This table collects formation energy, minimum optical phonon frequency, maximum zone-centre phonon frequency without LO shift and mean nearest-neighbour distance for 7 crystals that contain oxygen, all obtained from SevenNet-l3i5 calculations in SevenNet 0.13.0.

| crystal | formation energy (eV/atom) | min. optical phonon at Γ (cm⁻¹) | max. phonon at Γ, no LO shift (cm⁻¹) | mean nearest-neighbour distance (Å) |
|---|---|---|---|---|
| CaGaO (P4/nmm) | −1.786 | 71.09 | 447 | 2.374 |
| GePbO2 (Cmc2_1) | −1.072 | −118.87 | 522 | 2.016 |
| SrRu2PbO6 (I-42m) | −1.344 | −86.92 | 549 | 2.127 |
| BaSnO3 (cubic perovskite) | −2.184 | 118.59 | 565 | 2.267 |
| Hf2NbPb3O9 (P4/mmm) | −2.342 | −91.25 | 638 | 2.235 |
| Al2O3 (R3m) | −2.932 | 215.67 | 814 | 1.884 |
| Si3SnO8 (Immm) | −2.243 | 88.14 | 880 | 1.812 |

As a rule, the maximum zone-centre phonon frequency without LO shift is lower for the crystals whose mean nearest-neighbour distance is larger. BaSnO3 departs from the tendency relative to GePbO2: a larger mean nearest-neighbour distance (2.267 Å against 2.016 Å) with a higher maximum zone-centre phonon frequency without LO shift (565 cm⁻¹ against 522 cm⁻¹). The mean nearest-neighbour distance ranges from 1.812 Å for Si3SnO8 to 2.374 Å for CaGaO. Convention for the table: an imaginary phonon frequency is reported as a negative number. Its presence means the structure, in this form, is not stable.